For this table we took 14 crystals of three elements and ran r2SCAN calculations in VASP to get their net spin moments per atom. The geometries came from an earlier relaxation with rev-vdW-DF2. Mean atomic mass was taken straight from the formula rather than from the calculations.

| crystal | mean atomic mass (u) | net moment per atom (μB) |
|---|---|---|
| MnPS3 (C2/m) | 36 | 0.00 |
| VPbO3 (P4mm) | 61 | 0.00 |
| MnPTe3 (C2/m) | 94 | 0.01 |
| Cr2TeSe (P4mm) | 78 | 0.16 |
| VMoTe4 (P-6m2) | 110 | 0.17 |
| VPtS4 (P2/m) | 62 | 0.18 |
| PtReTe4 (P2/m) | 149 | 0.22 |
| ReSnSe4 (P2/m) | 103 | 0.23 |
| CrPtSe4 (P2/m) | 94 | 0.44 |
| CrPSe3 (C2/m) | 64 | 0.53 |
| CrPTe3 (C2/m) | 93 | 0.54 |
| CrSiTe3 (R-3) | 93 | 0.60 |
| CrPS3 (C2/m) | 36 | 0.64 |
| V2SbTe2 (P6_3/mmc) | 96 | 0.64 |

For CrPS3 0.64 μB, CrPSe3 0.53 μB, CrPTe3 0.54 μB, the net spin moment per atom neither rose nor fell at every step as the element moved down its group. Knowing the mean atomic mass of a crystal in this set told us little about its net spin moment per atom. Averaged over the 6 crystals that contain chromium, the net spin moment per atom came to 0.48 μB, and over the rest to 0.18 μB. MnPTe3 had a mean atomic mass of 94 u and CrSiTe3 one of 93 u, nearly equal, yet the net spin moment per atom of MnPTe3 was 0.01 μB and that of CrSiTe3 was 0.60 μB.